A look at crystals of space group Pa-3 through their density, Debye temperature and shear modulus

The table below lists the density, Debye temperature and shear modulus of 9 crystals of space group Pa-3, all calculated with rev-vdW-DF2 in VASP.

| crystal | density (g/cm³) | elastic Debye temperature (K) | shear modulus (GPa) |
|---|---|---|---|
| HfTe2 | 8.151 | 197 | 27.1 |
| RuS2 | 6.146 | 603 | 124.5 |
| TiS2 | 3.482 | 426 | 38.6 |
| WS2 | 8.029 | 354 | 59.8 |
| WSe2 | 9.473 | 289 | 52.5 |
| MgSe2 | 4.480 | 309 | 31.2 |
| TiSe2 | 5.474 | 295 | 32.3 |
| RuSe2 | 8.051 | 436 | 95.8 |
| TiTe2 | 6.368 | 226 | 25.8 |

The Debye temperature and the shear modulus are broadly linked, in that crystals with a higher Debye temperature mostly show a higher shear modulus. One exception is MgSe2. Its Debye temperature of 309 K is higher than the 289 K of WSe2, but its shear modulus, at 31.2 GPa, is lower than that of WSe2, at 52.5 GPa. In the series TiS2 38.6 GPa, TiSe2 32.3 GPa, TiTe2 25.8 GPa, only one element changes, moving down a group of the periodic table, and the shear modulus falls at every step.